For 7 crystals of space group R-3, the table reports band gaps as obtained from calculations with PBEsol. These calculations were carried out in FLEUR. Before these calculations, all structures had been relaxed with PBE. The column of mean atomic masses is derived from the formulas, not from the calculations.

```
crystal    mean atomic mass (u)  band gap (eV)
In2S3                      65.2            0.2
La2WO6                     62.0            3.0
TaNbAg2O6                  58.6            1.5
WTeO6                      50.9            1.6
MgSnO3                     38.2            2.5
MgGeO3                     29.0            3.6
MgSiO3                     20.1            5.7
```

Of the crystals listed, MgSiO3 has the largest band gap, at 5.7 eV. The smallest band gap belongs to In2S3, at 0.2 eV. Crystals with a larger band gap tend to have a lower mean atomic mass.

The trend does not hold for La2WO6 relative to WTeO6. The band gap is larger for La2WO6 (3.0 eV) than for WTeO6 (1.6 eV). The mean atomic mass of La2WO6 (62.0 u) is nonetheless higher than that of WTeO6 (50.9 u). The mean band gap is 3.9 eV over the 3 crystals that contain magnesium. Over all other crystals it is 1.6 eV. Measured band gaps are usually larger than those obtained with PBEsol.